For 11 crystals that contain nitrogen, the density, band gap and mean nearest-neighbour distance were calculated in VASP 6.6.1 at the MS1 level and are listed below.

\begin{tabular}{lrrrr}
\hline
crystal & structure & density (g/cm³) & band gap (eV) & mean nearest-neighbour distance (Å) \\
\hline
Si3GeSn2N8 & Cc & 4.71 & 2.3 & 1.784 \\
Sc3AlN4 & Cmmm & 4.18 & 0.8 & 2.186 \\
AlN & wurtzite & 3.26 & 4.8 & 1.891 \\
Mg3BN3 & P4/mmm & 2.79 & 0.6 & 1.753 \\
Si3N4 & P6\_3/m & 3.18 & 5.0 & 1.735 \\
TaWCN & P-6m2 & 15.25 & 0.0 & 2.189 \\
Si3Ge3N8 & Cc & 4.30 & 3.8 & 1.757 \\
TaNbCN & P-6m2 & 11.22 & 0.0 & 2.221 \\
LiMgN & half-Heusler & 2.48 & 2.9 & 2.143 \\
NaN3 & R-3m & 1.85 & 4.4 & 1.513 \\
LiN3 & R-3m & 1.83 & 4.1 & 1.447 \\
\hline
\end{tabular}

As a general tendency, a larger mean nearest-neighbour distance goes with a smaller band gap in this table. Against the tendency, AlN shows a larger mean nearest-neighbour distance than Mg3BN3 (1.891 Å vs. 1.753 Å), while its band gap is larger (4.8 eV vs. 0.6 eV). For Mg3BN3 and Si3N4, mean nearest-neighbour distance is almost identical at 1.753 Å and 1.735 Å, whereas band gap differs clearly, at 0.6 eV and 5.0 eV. These results say nothing about whether each crystal can be made. Several of the candidates exist only on paper.